Elastic constant C12 and volume per atom: results for crystals of space group R3m

Below are 11 crystals of space group R3m with their elastic constant C12 and volume per atom. We computed them with PET-MAD-S 1.6, using UPET.

| crystal | C12 (GPa) | volume per atom (Å³) |
|---|---|---|
| Hf2Mo2C3N | 180 | 11.16 |
| ZrSi8SnC10 | 102 | 11.49 |
| VMoC2 | 168 | 12.14 |
| AlGa3SbP5 | 58 | 22.12 |
| Al5Sb2As2P | 38 | 24.95 |
| HgPtAs2 | 96 | 24.45 |
| AlB4Sb5 | 37 | 20.01 |
| BaSnNCl | 67 | 25.38 |
| LiCuIBr | 24 | 26.35 |
| GaIn4As3P2 | 41 | 26.21 |
| Si7SnC8 | 89 | 11.06 |

Across the table, the elastic constant C12 ranges from 24 GPa for LiCuIBr to 180 GPa for Hf2Mo2C3N. A larger volume per atom tends to go with a lower elastic constant C12.

Not all crystals follow this. BaSnNCl has a larger volume per atom than AlB4Sb5, 25.38 Å³ against 20.01 Å³. Its elastic constant C12, 67 GPa, is still higher than the 37 GPa of AlB4Sb5. The mean elastic constant C12 is 135 GPa for the 4 crystals that contain carbon and 52 GPa for the rest. Hf2Mo2C3N and Si7SnC8 have nearly the same volume per atom (11.16 Å³ and 11.06 Å³). Their elastic constant C12 differs clearly: 180 GPa against 89 GPa.